**Crystals that contain phosphorus: estimated Vickers hardness, band gap and Poisson's ratio**

This entry lists 7 crystals that contain phosphorus together with their estimated Vickers hardness, band gap and Poisson's ratio, which I obtained from vdW-DF-C09 calculations in SIESTA.

| crystal | structure | estimated Vickers hardness (GPa) | band gap (eV) | Poisson's ratio |
|---|---|---|---|---|
| In2PN | P-4m2 | 5 | 0.000 | 0.33 |
| InP | wurtzite | 4 | 0.559 | 0.30 |
| AlP | wurtzite | 6 | 1.885 | 0.28 |
| GaP | wurtzite | 7 | 1.270 | 0.24 |
| GaBP2 | R3m | 12 | 0.403 | 0.21 |
| GaBP2 | P3m1 | 12 | 0.320 | 0.21 |
| BP | wurtzite | 24 | 1.068 | 0.14 |

In this set the Poisson's ratio is lowest for BP (0.14) and highest for In2PN (0.33). There is a tendency for the estimated Vickers hardness to be lower in crystals whose Poisson's ratio is higher, but it does not hold for every pair. An exception I find is In2PN, whose Poisson's ratio (0.33) is higher than that of InP (0.30) while its estimated Vickers hardness (5 GPa) is higher than that of InP (4 GPa).